# Mean nearest-neighbour distance, bulk modulus, band gap and Young's modulus of crystals that contain sulfur from calculation

Below are the calculated mean nearest-neighbour distance, bulk modulus, band gap and Young's modulus of 9 crystals that contain sulfur. All values come from PBEsol calculations in VASP 6.6.1.

| crystal | structure | mean nearest-neighbour distance (Å) | bulk modulus (GPa) | band gap (eV) | Young's modulus (GPa) |
|---|---|---|---|---|---|
| CuAg2SeC3S2N3 | Cm | 1.5263 | 38 | 1.92 | 25.2 |
| Sr2PtSO6 | C2/m | 1.8881 | 70 | 1.86 | 89.4 |
| Zn4SeS3 | P-43m | 2.3409 | 75 | 1.79 | 87.0 |
| AlGaS3 | R-3 | 2.3715 | 98 | 1.63 | 105.5 |
| Ca4Te3S | Pm-3m | 3.0810 | 44 | 1.49 | 68.8 |
| Mg5ZnS6 | P4/mmm | 2.5531 | 82 | 1.23 | 133.9 |
| Pb3TeSeS | P3m1 | 3.0368 | 52 | 0.34 | 74.5 |
| Cd3PbSe2S2 | I4/mmm | 2.7623 | 70 | 0.00 | 82.8 |
| Cd4SO3 | Pm-3m | 2.4539 | 121 | 0.00 | 122.8 |

As a tendency, the band gap is smaller for the crystals with a larger mean nearest-neighbour distance. Ca4Te3S and Cd4SO3 run against this tendency. The mean nearest-neighbour distance is 3.0810 Å for Ca4Te3S and 2.4539 Å for Cd4SO3, but the band gap of Ca4Te3S, 1.49 eV, is larger than that of Cd4SO3, 0.00 eV. Compared with measurement, PBEsol usually gives band gaps that are too small.